Crystals of space group R-3m: maximum atomic spin moments

For this table we took 20 crystals of space group R-3m and ran PBEsol calculations in VASP to get their maximum atomic spin moments. The mean atomic mass was simply worked out from each formula and was not part of the calculated results.

\begin{tabular}{lrr}
\hline
crystal & max. spin moment of an atom (μB) & mean atomic mass (u) \\
\hline
GdYAs2 & 6.790 & 99 \\
EuPbS2 & 6.570 & 106 \\
LiDySe2 & 4.734 & 82 \\
Mg2Mn3AlTe8 & 3.649 & 90 \\
Fe3Co2O5 & 3.630 & 37 \\
FeCoO2 & 3.613 & 37 \\
Mn4CuO8 & 2.773 & 32 \\
MnFeCo3Ni3 & 2.723 & 58 \\
Li2Mn3GaO8 & 2.508 & 27 \\
Mn4ZnO8 & 2.449 & 32 \\
Co3Ru & 1.616 & 69 \\
Co3Cu4 & 1.584 & 62 \\
Co3Ag3Sn2 & 1.493 & 92 \\
Co2Ni2Ru & 1.352 & 67 \\
Al2Co2Ag & 1.269 & 56 \\
V7Fe6 & 0.874 & 53 \\
Ni3Pd4 & 0.872 & 86 \\
MnCo2Ni2 & 0.825 & 58 \\
Ni4Rh & 0.728 & 68 \\
CoAgW4 & 0.269 & 150 \\
\hline
\end{tabular}

The mean atomic masses and maximum atomic spin moments in the table did not line up in any clear way. Averaged over the 3 crystals that contain silver, the maximum atomic spin moment came to 1.010 μB, and over the rest to 2.782 μB. Of all the crystals, GdYAs2 had the largest maximum atomic spin moment, 6.790 μB, and CoAgW4 had the smallest maximum atomic spin moment, 0.269 μB.